# Calculated minimum optical phonon frequency, Young's modulus and elastic constant C13 of crystals that contain gallium

All values below come from PBEsol calculations in the unnamed plane-wave code and give the minimum optical phonon frequency, Young's modulus and elastic constant C13 of 9 crystals that contain gallium.

| crystal | structure | min. optical phonon at Γ (cm⁻¹) | Young's modulus (GPa) | C13 (GPa) |
|---|---|---|---|---|
| V3Ga2WC2 | P3m1 | 86.0 | 319.59 | 149.48 |
| Sc3GaAs4 | P3m1 | 34.8 | 24.29 | 30.44 |
| AlGa5SbP5 | P3m1 | 35.8 | 100.79 | 41.77 |
| AlGaRu2 | P4/mmm | 146.1 | 287.21 | 169.46 |
| Al3GaIn2P6 | P3m1 | 41.1 | 102.72 | 41.10 |
| Mg2GaAgS4 | I-42m | 60.4 | 53.21 | 55.53 |
| GaInO3 | R-3 | 131.1 | 197.97 | 120.01 |
| GaAlN2 | R3m | 176.0 | 211.15 | 37.05 |
| CaLiGa | P-6m2 | 48.1 | 34.94 | 14.49 |

Crystals with a higher minimum optical phonon frequency tend to have a higher Young's modulus as well. Compare Mg2GaAgS4 with Al3GaIn2P6: the minimum optical phonon frequency of Mg2GaAgS4 is higher at 60.4 cm⁻¹ (against 41.1 cm⁻¹), but its Young's modulus of 53.21 GPa is lower than the 102.72 GPa of Al3GaIn2P6. GaAlN2 and V3Ga2WC2 likewise go against the tendency. The minimum optical phonon frequency of GaAlN2 is higher (176.0 cm⁻¹ against 86.0 cm⁻¹), while its Young's modulus is lower (211.15 GPa against 319.59 GPa for V3Ga2WC2). At the top in Young's modulus stands V3Ga2WC2 with 319.59 GPa, at the bottom Sc3GaAs4 with 24.29 GPa.